Calculated mean nearest-neighbour distance and density of crystals of two elements

For 19 crystals of two elements we tabulate the mean nearest-neighbour distance and density. These are computed results, obtained with PET-OMAD-S using UPET. Unlike the other columns, the mean atomic mass is fixed by the formula and was not computed.

| crystal | structure | mean atomic mass (u) | mean nearest-neighbour distance (Å) | density (g/cm³) |
|---|---|---|---|---|
| Zr3Hf | Imm2 | 113.04 | 3.1239 | 8.4 |
| ZrTe | Pnma | 109.41 | 2.8653 | 7.6 |
| Ag3Pd | P6_3/mmc | 107.51 | 2.8147 | 11.1 |
| Nb2W | P-3m1 | 123.22 | 2.7913 | 12.2 |
| AlAg | R-3m | 67.43 | 2.7603 | 6.9 |
| TiGe | CsCl type | 60.25 | 2.7293 | 6.4 |
| Nb3Pt | Pm-3n | 118.45 | 2.6417 | 11.6 |
| InS | Pnma | 73.44 | 2.5698 | 5.3 |
| Ta3Si5 | Pmmm | 85.41 | 2.5567 | 9.4 |
| Al2Cu | P-3m1 | 39.17 | 2.5543 | 4.5 |
| WSi2 | P6/mmm | 80.00 | 2.5093 | 9.7 |
| MoP | rock salt | 63.46 | 2.4499 | 7.2 |
| Ti2S | P6_3/mmc | 42.60 | 2.4379 | 4.6 |
| RuSi2 | fluorite | 52.41 | 2.4328 | 5.9 |
| Si2Sn | C2/m | 58.29 | 2.4237 | 4.0 |
| ScF3 | Fm-3m | 25.49 | 2.2799 | 4.6 |
| WO2 | P2_1/c | 71.95 | 2.0240 | 12.1 |
| PtO2 | rutile | 75.69 | 1.9736 | 11.6 |
| Si3C | Fmm2 | 24.07 | 1.9325 | 2.6 |

The density and the mean atomic mass tend to rise together: a higher density mostly goes with a higher mean atomic mass. One case running against this is WO2, whose density (12.1 g/cm³) exceeds that of Zr3Hf (8.4 g/cm³) while its mean atomic mass (71.95 u) is lower than that of Zr3Hf (113.04 u).

Although the atoms of Zr3Hf are heavier, it is less dense than WO2. The reason is that they take up more room: the volume per atom is 22.3 Å³ for Zr3Hf against 9.9 Å³ for WO2, and density is mean atomic mass divided by volume per atom. If we separate out the 3 crystals that contain tungsten, their mean density comes to 11.3 g/cm³, compared with 7.0 g/cm³ for the rest. With densities of 12.2 g/cm³ and 12.1 g/cm³, Nb2W and WO2 are close in this respect, yet the mean atomic mass is 123.22 u for the one and 71.95 u for the other.